# Calculated maximum atomic spin moment and substitution energy for point defects in crystals that contain germanium

This entry holds the maximum atomic spin moment and substitution energy of 9 point defects in crystals that contain germanium, as calculated with PBE in CP2K.

\begin{tabular}{lrrrr}
\hline
crystal & crystal structure & defect & max. spin moment of an atom (μB) & substitution energy (eV) \\
\hline
CrCuGe2O6 & R3 & Ti-doped, cell of 40 atoms & 3.25 & -2.13 \\
Ge3N4 & I-43d & Al-doped, cell of 28 atoms & 0.09 & -1.70 \\
Si2GeN4 & I-42d & B-doped, cell of 28 atoms & 0.10 & 0.10 \\
TiGeO4 & Cmmm & V-doped, cell of 24 atoms & 0.96 & 2.13 \\
Zr2SiGeO8 & I-4 & Ta-doped, cell of 24 atoms & 0.99 & 3.21 \\
Si3Ge3N8 & Cc & Sb-doped, cell of 28 atoms & 0.42 & 4.14 \\
SiGeO4 & C222\_1 & N-doped, cell of 24 atoms & 0.94 & 4.63 \\
HfGeO4 & I4\_1/a & V-doped, cell of 24 atoms & 1.15 & 5.34 \\
Si5GeN8 & I-4 & Sb-doped, cell of 28 atoms & 0.34 & 6.35 \\
\hline
\end{tabular}

In this table I see no clear relation between maximum atomic spin moment and substitution energy. For the 5 entries that contain oxygen, the mean maximum atomic spin moment is 1.46 μB. The remaining entries give 0.24 μB. Of all entries, Ti-doped CrCuGe2O6 shows the largest maximum atomic spin moment (3.25 μB) and Al-doped Ge3N4 the smallest (0.09 μB). Here the defects carry no charge, and the energies assume that atoms are exchanged with the pure elements.